## Calculated density of states near the Fermi level and defect formation energy of tantalum vacancies in crystals that contain niobium

The following table presents calculated values of the density of states near the Fermi level and defect formation energy for 6 tantalum vacancies in crystals that contain niobium. The calculations were performed in the unnamed code with PBEsol.

```
crystal,crystal structure,defect,DOS within 0.4 eV of the Fermi level (states/eV per atom),defect formation energy (eV)
TiTa2Nb2N5,I4/mmm,"Ta vacancy, cell of 49 atoms",0.39,-0.07
Ta7Nb9,Pm-3m,"Ta vacancy (site 1 of 3), cell of 31 atoms",1.20,2.65
TaNb2SiC4,P3m1,"Ta vacancy, cell of 31 atoms",0.39,4.24
Ta3NbC4,Cmmm,"Ta vacancy (site 1 of 2), cell of 31 atoms",0.31,4.61
TaNbVC3,C2/m,"Ta vacancy, cell of 23 atoms",0.36,5.11
TiTaNb2C4,P2/m,"Ta vacancy, cell of 31 atoms",0.29,5.91
```

The density of states near the Fermi level and the defect formation energy tend to move in opposite directions: crystals with a higher density of states near the Fermi level mostly show a lower defect formation energy. Compared with the Ta vacancy in TiTa2Nb2N5, the Ta vacancy in Ta7Nb9 has the higher density of states near the Fermi level (1.20 states/eV per atom against 0.39 states/eV per atom) and nevertheless the higher defect formation energy (2.65 eV against -0.07 eV), contrary to the tendency. Of the crystals in the table, the Ta vacancy in TiTaNb2C4 has the highest defect formation energy (5.91 eV) and the Ta vacancy in TiTa2Nb2N5 the lowest (-0.07 eV).

The defects considered are neutral. Their energies are given for atoms exchanged with the pure elements.